For 8 films that contain indium, I calculated the ionisation energy, minimum direct gap and electron affinity with HSE06+D3(BJ) in VASP, and the results are in the table below. Before these calculations, I relaxed the structures with r2SCAN.

| crystal | crystal structure | film | ionisation energy (eV) | minimum direct gap (eV) | electron affinity (eV) |
|---|---|---|---|---|---|
| InGaZnO4(11-20) | R3m | 8.3 Å | 7.13 | 3.140 | 4.16 |
| In3P2N(11-20) | P3m1 | 3.9 Å | 6.01 | 2.583 | 3.46 |
| Al2GaIn2P5(11-20) | R3m | 8.0 Å | 5.92 | 2.396 | 3.81 |
| AlIn2SbAs2(100) | Imm2 | 4.4 Å | 5.53 | 2.058 | 3.47 |
| InAs(10-10) | wurtzite | 3.7 Å | 5.47 | 2.104 | 3.38 |
| In3Sb2As(100) | I-4m2 | 4.5 Å | 5.19 | 1.528 | 3.66 |
| GaIn2Sb2As(010) | Imm2 | 19.9 Å | 4.91 | 0.505 | 4.40 |
| GaIn2SbAs2(010) | Imm2 | 6.4 Å | 4.86 | 1.276 | 4.08 |

The highest ionisation energy belongs to InGaZnO4(11-20) (7.13 eV), while GaIn2SbAs2(010) has the lowest (4.86 eV). On the whole, the ionisation energy rises with the minimum direct gap in this table.

InAs(10-10) and AlIn2SbAs2(100) go the other way. The minimum direct gap is 2.104 eV for InAs(10-10) and 2.058 eV for AlIn2SbAs2(100), so larger for InAs(10-10), but the ionisation energy of InAs(10-10) is lower, 5.47 eV against 5.53 eV. A mean ionisation energy of 5.19 eV holds for the 5 crystals that contain arsenic, compared with 6.35 eV for the others.